**Values of bulk modulus and elastic constant C33 for crystals of four elements**

This table contains calculated bulk modulus and elastic constant C33 for 13 crystals of four elements. Method: r2SCAN. Code: unnamed code.

| crystal | bulk modulus (GPa) | C33 (GPa) |
|---|---|---|
| Li2HgSiTe4 (I-42m) | 29.16 | 36.46 |
| LiIn2TlC2 (P-6m2) | 36.21 | 46.86 |
| GaInAg2Se4 (I-4) | 54.10 | 63.57 |
| Sr2SnBiP2 (P4mm) | 45.30 | 108.87 |
| AlGaInSb3 (P6_3mc) | 50.06 | 110.13 |
| ZnAl2SiAs4 (I-42m) | 76.35 | 118.17 |
| Be2CdHgS4 (P3m1) | 69.56 | 181.97 |
| Rb2KTa3O9 (P3m1) | 143.96 | 276.03 |
| TiWSiC3 (P3m1) | 211.39 | 406.65 |
| Zr2NbCN2 (P3m1) | 267.28 | 459.11 |
| Ta2NbVC2 (P3m1) | 249.36 | 474.33 |
| Ti2VCN2 (I4/mmm) | 296.54 | 542.63 |
| HfTiCN (P3m1) | 253.38 | 588.23 |

A higher elastic constant C33 mostly goes with a higher bulk modulus in these crystals. A deviation: Sr2SnBiP2 has elastic constant C33 108.87 GPa and bulk modulus 45.30 GPa, while GaInAg2Se4 has elastic constant C33 63.57 GPa and bulk modulus 54.10 GPa. Although the elastic constant C33 of Sr2SnBiP2 is higher, its bulk modulus is lower.